In this table you will find 9 crystals of space group P1 that contain oxygen. I computed their lattice parameter a and band gap with PBE, running CP2K 2026.2.

| crystal | a (Å) | band gap (eV) |
|---|---|---|
| YScSiGeO7 | 4.8233 | 4.5 |
| Si3GeSeN4O | 4.9375 | 3.4 |
| SiGeSO3 | 4.9607 | 3.2 |
| Hf3WO8 | 5.0799 | 0.0 |
| Si2GeSn3O12 | 5.1022 | 2.4 |
| Ti2SiGeN4O2 | 5.2067 | 2.4 |
| Ca2Al7GaO14 | 5.5173 | 3.7 |
| CaAlGa3O7 | 5.6543 | 2.7 |
| ZrTiSi2O8 | 5.6789 | 4.1 |

A plot of band gap against lattice parameter a for these crystals would show no clear trend. At one end of the range in lattice parameter a stands ZrTiSi2O8 with 5.6789 Å, at the other YScSiGeO7 with 4.8233 Å.